### Computed distance to the site's neighbours and change in volume per atom across point defects in crystals that contain lead

Collected here are the distance to the site's neighbours and change in volume per atom of 19 point defects in crystals that contain lead, as obtained from r2SCAN+rVV10 calculations in the unnamed plane-wave code.

```
crystal      crystal structure                                            defect  mean distance to neighbours (Å)  change in volume (%)
PbTe                 rock salt                                          12.5% Re                             2.80                -5.638
Pb2Bi2Te5                P-3m1                                            25% Ga                             2.79                -3.202
TaPbS2                P6_3/mmc                                            25% Ga                             2.70                -2.309
PbSe                 rock salt                        Ru-doped, cell of 54 atoms                             2.62                -1.798
SnPb3O6                    R-3                        As-doped, cell of 40 atoms                             1.88                -1.669
Sn2Pb5Se3S4               Imm2                                             25% P                             2.89                -1.654
Ag5Pb2O6                 P-31m                                           16.7% N                             2.16                -1.599
PbO                       Pbcm                        Ga-doped, cell of 32 atoms                             2.04                -1.340
Ge2SnPbSe4                  Pm  25% Cl, +2.25% biaxial strain in the (001) plane                             2.88                -1.220
Pb7Se2S5                   P-1                        Al-doped, cell of 28 atoms                             2.73                -1.206
Ti3PbO8                   Cmmm                        Sc-doped, cell of 48 atoms                             2.09                -0.761
Sn2Pb4Te5Se               P3m1                        In-doped, cell of 36 atoms                             3.08                -0.412
MgPbTeSe                   R3m                        Bi-doped, cell of 28 atoms                             3.12                 0.005
Al2PbO4                   Ama2                        Ge-doped, cell of 42 atoms                             1.75                 0.379
HfTiPb2O6                 I4mm                                          12.5% Bi                             2.60                 0.530
Sn4Pb2Se3S3                 Pm                        Bi-doped, cell of 24 atoms                             3.08                 0.849
Pb3SeS2                 I4/mmm                        Bi-doped, cell of 30 atoms                             3.11                 1.023
CaHf2PbO6                 Imm2                        La-doped, cell of 40 atoms                             2.48                 1.085
PbO2                    rutile                                           6.25% C                             2.27                 2.369
```

At one end of the range lies Bi-doped MgPbTeSe, with a distance to the site's neighbours of 3.12 Å. At the other lies Ge-doped Al2PbO4, with 1.75 Å. As far as this table shows, the distance to the site's neighbours cannot be told from the change in volume per atom.

As-doped SnPb3O6 and Sn2Pb5Se3S4 with 25% P have nearly the same change in volume per atom, -1.669 % and -1.654 %, but clearly different distance to the site's neighbours, 1.88 Å and 2.89 Å. The 8 crystals that contain oxygen have a mean distance to the site's neighbours of 2.16 Å, the others one of 2.89 Å.